# Data memo: minimum optical phonon frequency, mean nearest-neighbour distance and formation energy of crystals that contain copper

This table collects minimum optical phonon frequency, mean nearest-neighbour distance and formation energy for 10 crystals that contain copper, all obtained from SevenNet-0 calculations in SevenNet.

```
crystal        structure  min. optical phonon at Γ (cm⁻¹)  mean nearest-neighbour distance (Å)  formation energy (eV/atom)
TiNiCu2            F-43m                            127.3                               2.5429                       −0.21
Cu5Pt               C2/m                             69.6                               2.5366                       −0.06
Zr6ZnCu             Pm-3                             38.2                               2.8194                       −0.05
NbCuO3               R3c                             29.8                               1.9710                       −1.84
LiCuCl2             R-3m                             20.1                               2.5539                       −1.08
Ni4Cu5Sn3           P3m1                            −34.3                               2.5632                       −0.06
Ti2Al2NiCu2Pt      P-4m2                            −36.9                               2.6008                       −0.61
In2NiCu2Ag         P-6m2                            −61.9                               2.6102                        0.09
Ni4CuSn5            P4/m                            −66.9                               2.7640                        0.03
InCuSn2O6           Amm2                            −86.1                               2.0227                       −1.11
```

The minimum optical phonon frequency is highest for TiNiCu2, at 127.3 cm⁻¹, and lowest for InCuSn2O6, at −86.1 cm⁻¹. In this table, the minimum optical phonon frequency and the mean nearest-neighbour distance show no clear relation. Mean minimum optical phonon frequency: −62.4 cm⁻¹ for the 3 crystals that contain tin, 26.6 cm⁻¹ for the rest. Where the phonon table shows a negative frequency, read it as imaginary. Such a frequency shows that the structure is not stable in this form.